Calculations with LDA, run in VASP 6.6.1, supplied the distance to the site's neighbours and change in volume per atom of the 12 point defects in crystals that contain aluminium collected in the table below.

| crystal | crystal structure | defect | mean distance to neighbours (Å) | change in volume (%) |
|---|---|---|---|---|
| AlGaB2N4 | P3m1 | O-doped, cell of 32 atoms | 1.4290 | -0.2 |
| Al5Ga3N8 | Cm | 6.25% C | 1.9424 | 1.0 |
| Al5GaN6 | Cm | 20% Sn | 2.1376 | 8.3 |
| Sc5AlN6 | C2/m | Hf-doped, cell of 36 atoms | 2.1805 | 0.0 |
| Sc3AlIn2N6 | C2/m | 16.7% C | 2.2361 | 2.0 |
| AlGaIn4As6 | P3m1 | Si-doped, cell of 36 atoms | 2.3944 | -0.9 |
| Al5AsP4 | R3m | S-doped, cell of 40 atoms | 2.4129 | -1.0 |
| AlCu3 | Fm-3m | Ni-doped, cell of 32 atoms | 2.4466 | -0.4 |
| LiAlPI | R3m | Hg-doped, cell of 28 atoms | 2.5249 | 2.8 |
| AlIn6Sb3As4 | Imm2 | 12.5% Si | 2.5572 | -0.4 |
| InAlSb2 | R3m | Pb-doped, cell of 28 atoms | 2.9503 | 2.5 |
| Mg5Al3 | C2 | 10% Cd | 3.0064 | -0.7 |

The change in volume per atom spans a range from -1.0 % for S-doped Al5AsP4 up to 8.3 % for Al5GaN6 with 20% Sn. Comparing the distance to the site's neighbours with the change in volume per atom reveals no obvious pattern among these crystals. Taken as a group, the 3 crystals that contain arsenic reach an average change in volume per atom of -0.8 %, whereas the rest average 1.7 %.